Calculated lattice parameter a, formation energy, density and Fermi velocity of crystals of space group F-43m

Calculated values of lattice parameter a, formation energy, density and Fermi velocity are given below for 9 crystals of space group F-43m. All were obtained with WC using Quantum ESPRESSO.

| crystal | a (Å) | formation energy (eV/atom) | density (g/cm³) | mean Fermi velocity (×10⁵ m/s) |
|---|---|---|---|---|
| AlCoNiIr | 5.7891 | -0.2825 | 11.53 | 2.532 |
| AlCoAgIr | 6.0401 | 0.0267 | 11.63 | 2.679 |
| Li2InNi | 6.1311 | -0.2060 | 5.40 | 6.798 |
| LiMgAuSn | 6.6322 | -0.4485 | 7.90 | 7.909 |
| KGaHg2 | 7.3428 | -0.0164 | 8.56 | 8.697 |
| Li2InPt | 6.3021 | -0.5743 | 8.59 | 8.777 |
| Li2InPd | 6.3213 | -0.5020 | 6.18 | 8.843 |
| LiMgAgSn | 6.6686 | -0.3006 | 5.77 | 8.954 |
| Li2InAg | 6.4971 | -0.3197 | 5.73 | 10.384 |

Where the lattice parameter a is larger, the Fermi velocity is, as a rule, higher too. Against this trend, the Fermi velocity of KGaHg2 (8.697 ×10⁵ m/s) is lower than that of Li2InAg (10.384 ×10⁵ m/s), even though the lattice parameter a of KGaHg2 (7.3428 Å) is larger than that of Li2InAg (6.4971 Å).